This page collects the calculated band gaps of 17 crystals that contain oxygen, obtained with rSCAN in GPAW. Unlike the other columns, the mean atomic mass is taken from the formula.

```
crystal,structure,band gap (eV),mean atomic mass (u)
TiGeO4,F-43m,4.839,30.75
HfO2,fluorite,4.318,70.16
TiO2,P3_121,3.895,26.62
LaGaO3,cubic perovskite,3.849,51.33
BaZrAl2O6,I-42m,3.425,37.85
SnSiO4,Cmmm,3.122,35.13
HfSnO4,Cmmm,3.098,60.20
TiO2,P4_2/mnm,2.204,26.62
TiO2,rutile,2.200,26.62
MgZnO2,P3m1,2.132,30.42
GaInO3,P6_3/mmc,2.109,46.51
MgZn2O3,P6_3mc,1.897,33.84
PbTiO3,cubic perovskite,1.881,60.61
TiO2,fluorite,1.511,26.62
HfSeO,half-Heusler,1.335,91.15
GaInCu2O4,P-3m1,0.795,46.95
TiNbVWO8,Pmmm,0.000,41.96
```

The largest band gap belongs to TiGeO4 at 4.839 eV, the smallest band gap to TiNbVWO8 at 0.000 eV. No clear trend connects band gap with mean atomic mass in this table. MgZn2O3 and PbTiO3 have nearly the same band gap (1.897 eV and 1.881 eV) but clearly different mean atomic mass: 33.84 u against 60.61 u.

Some of these crystals exist only on paper, and calculations like these cannot tell whether all of them can be made.